# Results for crystals that contain platinum: Fermi velocity and density of states near the Fermi level

We calculated the Fermi velocity and density of states near the Fermi level of 9 crystals that contain platinum with WC+SOC, using Elk. The results are collected in the table. Before these calculations, all structures were relaxed with PBEsol. The mean atomic mass column needs no calculation, since it follows from the formula alone.

| crystal | structure | mean Fermi velocity (×10⁵ m/s) | mean atomic mass (u) | DOS within 0.2 eV of the Fermi level (states/eV per atom) |
|---|---|---|---|---|
| LiMgPtSn | F-43m | 9.30 | 86.26 | 0.270 |
| InPt3 | Cu3Au type | 3.48 | 175.01 | 0.694 |
| MnPtSb | half-Heusler | 7.53 | 123.93 | 0.269 |
| GaPt3 | Cu3Au type | 3.45 | 163.74 | 0.580 |
| LiCdPtSn | F-43m | 9.86 | 108.28 | 0.247 |
| LiAlPtSn | F-43m | 6.74 | 86.93 | 0.241 |
| ZnPt3 | Cu3Au type | 3.68 | 162.66 | 0.899 |
| LiInPtSn | F-43m | 7.88 | 108.89 | 0.279 |
| Al2Pt | antifluorite | 9.55 | 83.01 | 0.390 |

The highest Fermi velocity in the table belongs to LiCdPtSn, at 9.86 ×10⁵ m/s. The lowest belongs to GaPt3, at 3.45 ×10⁵ m/s. As a rule, the Fermi velocity is lower where the mean atomic mass is higher, though the rule is not strict. Compare LiCdPtSn with LiMgPtSn. The mean atomic mass of LiCdPtSn is higher (108.28 u against 86.26 u), while its Fermi velocity is higher (9.86 ×10⁵ m/s against 9.30 ×10⁵ m/s), contrary to the tendency.